# Data on change in volume per atom and distance to the site's neighbours for point defects in crystals that contain cerium

The table lists change in volume per atom and distance to the site's neighbours for 7 point defects in crystals that contain cerium, calculated with MACE-MPA-0 in MACE 0.3.16.

```
crystal     crystal structure                      defect  change in volume (%)  mean distance to neighbours (Å)
CeO2                 fluorite                      25% La                 4.258                             2.46
CeAl2             cubic Laves                    6.25% Pb                 2.681                             2.95
CeZr3O8                  Amm2  In-doped, cell of 24 atoms                 1.940                             2.36
LaCeFe2Si2               P4mm  Sr-doped, cell of 24 atoms                 1.212                             3.23
CeZrNi4                 F-43m   V-doped, cell of 24 atoms                -1.051                             2.93
CeAs                rock salt                    6.25% Zr                -2.048                             2.87
LaCeTa2S2                P4mm  Sc-doped, cell of 24 atoms                -2.374                             2.72
```

Of all entries, CeO2 with 25% La has the largest change in volume per atom, 4.258 %, and Sc-doped LaCeTa2S2 the smallest change in volume per atom, -2.374 %. Between distance to the site's neighbours and change in volume per atom there is no evident correlation here. Although CeAl2 with 6.25% Pb and V-doped CeZrNi4 are close in distance to the site's neighbours, at 2.95 Å and 2.93 Å, they differ clearly in change in volume per atom, at 2.681 % and -1.051 %.